For 8 crystals that contain tungsten, the effective electron mass, effective hole mass and minimum direct gap were calculated with LDA using GPAW 26.7.0. The results are collected in the following table. Prior to these calculations, all structures were relaxed with r2SCAN+D3(BJ). The mean atomic mass requires no calculation of the crystal, as it is fixed by the chemical formula.

| crystal | mean atomic mass (u) | electron mass (mₑ) | hole mass (mₑ) | minimum direct gap (eV) |
|---|---|---|---|---|
| WMo3S8 (Cm) | 60.68 | 0.723 | 0.74 | 1.481 |
| W3MoTeS7 (Cm) | 83.29 | 0.580 | 0.78 | 1.511 |
| WMoSe2S2 (Cm) | 83.64 | 0.572 | 0.87 | 1.314 |
| WSeS (P-6m2) | 98.29 | 0.415 | 0.75 | 0.885 |
| WSeS (P-3m1) | 98.29 | 0.524 | 0.81 | 1.646 |
| W2Mo2TeSe7 (Pm) | 103.33 | 0.706 | 1.02 | 1.113 |
| WAsBr (P6_3mc) | 112.89 | 0.462 | 1.19 | 0.919 |
| WTeSe (P6_3mc) | 130.14 | 0.465 | 1.01 | 1.277 |

Crystals with a larger effective hole mass tend to have a higher mean atomic mass as well, although the relation is not strict. The tendency does not hold for WMoSe2S2 and WSeS (P-6m2): with 0.87 mₑ the effective hole mass of WMoSe2S2 is larger than the 0.75 mₑ of WSeS (P-6m2), while the mean atomic mass of WMoSe2S2, 83.64 u, is lower than that of WSeS (P-6m2), 98.29 u. At the two ends of the range in effective hole mass are WMo3S8, with 0.74 mₑ, and WAsBr, with 1.19 mₑ.